## Calculated Debye temperature and Young's modulus of crystals that contain niobium

Listed below are 9 crystals that contain niobium together with their Debye temperature and Young's modulus, as calculated in CP2K at the PBE level.

```
crystal           elastic Debye temperature (K)  Young's modulus (GPa)
NbCrCN (P3m1)                             815.6                 501.31
HfNbN2 (P4/mmm)                           533.2                 369.06
K2TaNbO6 (Fm-3m)                          641.2                 294.05
NbP (I4_1md)                              539.1                 272.56
NbP4 (P4/mmm)                             534.6                 183.56
NbSiC2 (P-4m2)                            473.0                 141.62
HfNbO4 (C2/m)                             388.5                 140.99
LiNbO3 (R3c)                              509.7                 132.83
NbTeF2 (P4/mmm)                           318.1                  90.34
```

The Young's modulus and the Debye temperature tend to rise together: a higher Young's modulus mostly goes with a higher Debye temperature. Compare HfNbN2 with NbP. The Young's modulus is 369.06 GPa for HfNbN2 and 272.56 GPa for NbP, so HfNbN2 has the higher Young's modulus, but its Debye temperature is lower: 533.2 K against 539.1 K. Of the crystals listed, NbCrCN has the highest Debye temperature (815.6 K) and NbTeF2 the lowest (318.1 K).